Table of volume per atom, formation energy and density, crystals that contain indium

This table holds calculated volume per atom, formation energy and density for 9 crystals that contain indium. The method was PBE, and the program was SIESTA. The mean atomic mass was not computed in these runs. It is set by the composition.

```
crystal            volume per atom (Å³)  formation energy (eV/atom)  density (g/cm³)  mean atomic mass (u)
In2O (Pn-3m)                       23.5                       -0.31              5.8                    82
In4BAs4P (I4mm)                    22.8                        0.19              5.8                    80
Li3In2 (R-3m)                      19.4                       -0.31              4.3                    50
Ga3InB (Pm-3m)                     18.7                        0.37              5.9                    67
Zn4GaInOs2 (R-3m)                  15.2                        0.30             11.3                   103
In4N3F3 (C2)                       14.9                       -0.92              6.2                    56
ScGa2In3N6 (Cm)                    14.6                       -0.46              5.8                    51
YSc2InN4 (Cmme)                    12.8                       -1.48              5.6                    44
ScInN2 (P4/mmm)                    12.5                       -0.92              6.2                    47
```

Of all entries, Ga3InB shows the highest formation energy, 0.37 eV/atom. At the other end is YSc2InN4, with -1.48 eV/atom. A higher formation energy usually goes with a higher mean atomic mass in this table. Compare Li3In2 and In4N3F3. Li3In2 has the higher formation energy, -0.31 eV/atom against -0.92 eV/atom. Its mean atomic mass, 50 u, is still lower than the 56 u of In4N3F3. Among the 4 crystals that contain nitrogen, the mean formation energy is -0.95 eV/atom. Among the others it is 0.05 eV/atom.